Below are lattice parameter b, mean nearest-neighbour distance and lattice parameter c of 6 crystals of space group Fddd that contain silicon, calculated with PBE using the unnamed code.

| crystal | b (Å) | mean nearest-neighbour distance (Å) | c (Å) |
|---|---|---|---|
| ZrSi2 | 8.70 | 2.6624 | 8.9850 |
| HfSi2 | 8.63 | 2.6388 | 8.9071 |
| TaSi2 | 8.53 | 2.5484 | 8.6615 |
| NbSi2 | 8.50 | 2.5577 | 8.6884 |
| TiSi2 | 8.27 | 2.5418 | 8.5589 |
| VSi2 | 8.03 | 2.4701 | 8.4103 |

The mean nearest-neighbour distance and the lattice parameter c put the crystals in identical order, without exception. The largest mean nearest-neighbour distance belongs to ZrSi2 (2.6624 Å) and the smallest to VSi2 (2.4701 Å). Going down the group (VSi2 2.4701 Å, NbSi2 2.5577 Å, TaSi2 2.5484 Å), the mean nearest-neighbour distance does not change in one direction.